We calculate the formation energy, mean nearest-neighbour distance and density of 6 crystals that contain carbon with N12, using VASP 6.6.1, and collect the values in the table below. The calculations do not produce the mean atomic mass. It comes directly from the chemical formula.

```
crystal           mean atomic mass (u)  formation energy (eV/atom)  mean nearest-neighbour distance (Å)  density (g/cm³)
Ti6C5 (C2/m)                      31.6                       −0.83                                 2.06            4.938
Ti2NbSiC4 (P3m1)                  33.1                        0.03                                 1.96            4.516
Zr2NbSiC4 (P3m1)                  43.9                        0.08                                 2.01            5.302
Zr6C5 (C2/m)                      55.2                       −0.85                                 2.25            6.684
Hf2NbSiC4 (P3m1)                  65.8                        0.03                                 2.01            8.094
Ta6C5 (C2/m)                     104.2                       −0.74                                 2.13           14.909
```

Zr6C5 has the largest mean nearest-neighbour distance in the table, at 2.25 Å, and Ti2NbSiC4 the smallest, at 1.96 Å. In general, the formation energy falls as the mean nearest-neighbour distance rises, although not in every case. Counter to this tendency, the formation energy of Zr2NbSiC4 (0.08 eV/atom) is higher than that of Ti2NbSiC4 (0.03 eV/atom), even though the mean nearest-neighbour distance of Zr2NbSiC4 is larger (2.01 Å vs 1.96 Å).